This entry collects calculated values of the elastic constant C44, basal-plane product of resistivity and mean free path and lattice parameter a for 10 crystals of space group P4mm that contain tungsten. All calculations were carried out in the unnamed plane-wave code at the PBEsol level.

<table>
<tr><th>crystal</th><th>C44 (GPa)</th><th>basal-plane product of resistivity and mean free path (×10⁻¹⁶ Ω m²)</th><th>a (Å)</th></tr>
<tr><td>TiAgRuW</td><td>114.9</td><td>11.6</td><td>3.09</td></tr>
<tr><td>TiAlWMo</td><td>116.5</td><td>13.7</td><td>3.20</td></tr>
<tr><td>TiCuAgW</td><td>63.6</td><td>7.5</td><td>2.70</td></tr>
<tr><td>AlRhRuW</td><td>169.5</td><td>7.6</td><td>2.85</td></tr>
<tr><td>W2Si3Ge</td><td>197.3</td><td>50.4</td><td>3.23</td></tr>
<tr><td>TiWSi2Ge2</td><td>174.5</td><td>12.8</td><td>3.24</td></tr>
<tr><td>TiWGe2</td><td>81.8</td><td>9.2</td><td>3.37</td></tr>
<tr><td>NbWSi3Ge</td><td>195.4</td><td>17.2</td><td>3.25</td></tr>
<tr><td>Nb2W2CN</td><td>151.0</td><td>10.2</td><td>3.12</td></tr>
<tr><td>TaNbRu3W</td><td>67.8</td><td>6.5</td><td>2.95</td></tr>
</table>

A tendency can be seen for the basal-plane product of resistivity and mean free path to be larger in those crystals whose elastic constant C44 is higher. One departure from this pattern concerns AlRhRuW and TiAgRuW. The elastic constant C44 of AlRhRuW is higher (169.5 GPa against 114.9 GPa), while its basal-plane product of resistivity and mean free path is smaller (7.6 ×10⁻¹⁶ Ω m² against 11.6 ×10⁻¹⁶ Ω m²). At the upper end of the elastic constant C44 values stands W2Si3Ge, with 197.3 GPa. At the lower end stands TiCuAgW, with 63.6 GPa.